The maximum atomic spin moment and degree of spin polarisation near the Fermi level of 13 crystals that contain palladium were calculated with LDA in FLEUR and are gathered in the table that follows. Before these calculations, each structure was relaxed with PBEsol.

```
crystal      structure  max. spin moment of an atom (μB)  degree of spin polarisation (%)
MnFeCo3Pd3        Amm2                             3.180                             35.7
Fe2Co5Pd3         P3m1                             2.311                             35.8
Co3Pd3Sb2         P4mm                             0.902                             37.0
Fe2CoPd2          I4mm                             2.728                             37.7
FePdB2            Imma                             0.696                             41.6
FePd3       Cu3Au type                             3.141                             46.5
CoPd5             C2/m                             2.086                             46.6
Co3PdB2           Fmm2                             0.772                             52.4
NiAuPd2           P3m1                             0.711                             58.5
Fe5Co3Pd2       P4/mmm                             2.818                             62.5
MnCoNi3Pd3       P-4m2                             3.544                             66.2
CoPd              R-3m                             1.864                             73.0
CoPd         CsCl type                             1.892                             83.6
```

The maximum atomic spin moment ranges from 0.696 μB for FePdB2 to 3.544 μB for MnCoNi3Pd3. Within this table there is no discernible connection between the maximum atomic spin moment and the degree of spin polarisation near the Fermi level.